The table below lists the change in volume per atom and distance to the site's neighbours of 14 point defects in crystals that contain aluminium, all calculated with PET-MAD-S 1.6 in UPET 0.3.1.

```
crystal      crystal structure                                         defect  change in volume (%)  mean distance to neighbours (Å)
Al5Cu2Ag5                 P3m1                                       6.67% Pb                 4.320                             3.27
Ta3Al5                  P4/mmm                                          5% Si                -0.501                             2.83
AlRu                    P4/mmm  25% Ga, +3% biaxial strain in the (001) plane                 0.065                             2.78
AlGa7Pt4                 P-43m                     Cd-doped, cell of 48 atoms                 0.792                             2.73
AlIn2SbAs2                Imm2                     Sn-doped, cell of 30 atoms                 0.378                             2.64
AlBSb2                   P-4m2                                       12.5% Zn                 2.343                             2.63
AlIn3As3P                  R3m                                       8.33% Mg                -0.452                             2.54
AlGa2BAs4                 P3m1                     Cd-doped, cell of 72 atoms                 0.584                             2.53
AlAgS2                    P3m1                                       5.56% Se                 0.987                             2.49
Al4Ga3As4N3               Imm2                                       12.5% Si                -0.231                             2.38
Zr2AlN                P6_3/mmc                                          25% O                -0.296                             2.29
AlW2N                 P6_3/mmc                      C-doped, cell of 32 atoms                 0.192                             2.17
AlGa2N3                   P3m1                                        16.7% O                 1.215                             1.99
AlGaAsN                   Pmm2                                        12.5% C                 0.150                             1.99
```

The largest change in volume per atom in the table belongs to Al5Cu2Ag5 with 6.67% Pb (4.320 %). The smallest change in volume per atom belongs to Ta3Al5 with 5% Si (-0.501 %). In this table, distance to the site's neighbours and change in volume per atom show no clear relation to each other. Despite nearly matching distance to the site's neighbours (2.64 Å for Sn-doped AlIn2SbAs2, 2.63 Å for AlBSb2 with 12.5% Zn), the two differ clearly in change in volume per atom, with 0.378 % and 2.343 %.